Below are 14 crystals that contain titanium. Their Fermi velocity and density of states near the Fermi level come from PBEsol calculations carried out in FLEUR MaX-R8.1. The geometries come from an earlier relaxation with PBE. The mean atomic mass was obtained from the chemical formula rather than from the calculations.

| crystal | structure | mean atomic mass (u) | mean Fermi velocity (×10⁵ m/s) | DOS within 0.2 eV of the Fermi level (states/eV per atom) |
|---|---|---|---|---|
| TiTaAg2 | P4/mmm | 111 | 4.2 | 1.014 |
| TiTaAg2 | P2/m | 111 | 3.8 | 0.834 |
| TiTaRu2 | P4/mmm | 108 | 3.0 | 0.828 |
| TiTaAlRu | P4mm | 89 | 2.4 | 1.134 |
| TiTaCo2 | Pmm2 | 87 | 2.6 | 0.979 |
| HfTiSiGe | Pmmm | 82 | 3.8 | 0.539 |
| TiInAs2 | P3m1 | 78 | 1.9 | 0.760 |
| TiTaSi2 | Pmm2 | 71 | 4.8 | 0.569 |
| HfTiSi2 | Cmmm | 71 | 3.9 | 0.540 |
| TiZnGa2 | P4/mmm | 63 | 6.4 | 0.304 |
| TiMoC | R3m | 52 | 2.6 | 0.734 |
| TiMoN2 | R-3m | 43 | 5.4 | 0.554 |
| TiNbN2 | P4/mmm | 42 | 8.2 | 0.447 |
| ZrTiN2 | R-3m | 42 | 6.6 | 0.405 |

Crystals with a higher density of states near the Fermi level mostly have a higher mean atomic mass as well. The tendency does not hold for TiMoC and HfTiSiGe. Although TiMoC has the higher density of states near the Fermi level, 0.734 states/eV per atom compared with 0.539 states/eV per atom, its mean atomic mass of 52 u is lower than the 82 u of HfTiSiGe.

TiTaAlRu and TiTaAg2 (P2/m) form a further exception: TiTaAlRu has the higher density of states near the Fermi level (1.134 states/eV per atom against 0.834 states/eV per atom), yet its mean atomic mass of 89 u is lower than the 111 u of TiTaAg2 (P2/m). The density of states near the Fermi level ranges from 0.304 states/eV per atom for TiZnGa2 to 1.134 states/eV per atom for TiTaAlRu.